### Calculated densities of states near the Fermi level for crystals of space group P3m1 that contain nitrogen

VASP calculations at the SCAN level gave the densities of states near the Fermi level of the 8 crystals of space group P3m1 that contain nitrogen listed here. The structures were relaxed beforehand with PBE. Mean atomic masses are taken from the formula and were not calculated.

```
crystal     mean atomic mass (u)  DOS within 0.2 eV of the Fermi level (states/eV per atom)
Al2Ga2AsN3                 38.79                                                      0.153
Al2Ga2SbN3                 44.65                                                      0.155
Ga2AsN                     57.09                                                      0.132
Ta2V2CN3                   64.73                                                      0.367
ZrHf2C2N                   81.04                                                      0.158
ZrTa2NbN4                  75.26                                                      0.411
Al2Ga2PN3                  33.30                                                      0.047
Ta2NbVN4                   70.22                                                      0.318
```

As a rule, a higher mean atomic mass goes with a higher density of states near the Fermi level in this table. Compare ZrHf2C2N and Ta2V2CN3: the mean atomic mass is 81.04 u against 64.73 u, the density of states near the Fermi level 0.158 states/eV per atom against 0.367 states/eV per atom, so ZrHf2C2N combines a higher mean atomic mass with a density of states near the Fermi level that is lower. Series with one element replaced down its group: Al2Ga2PN3 0.047 states/eV per atom, Al2Ga2AsN3 0.153 states/eV per atom, Al2Ga2SbN3 0.155 states/eV per atom. Each step raises the density of states near the Fermi level.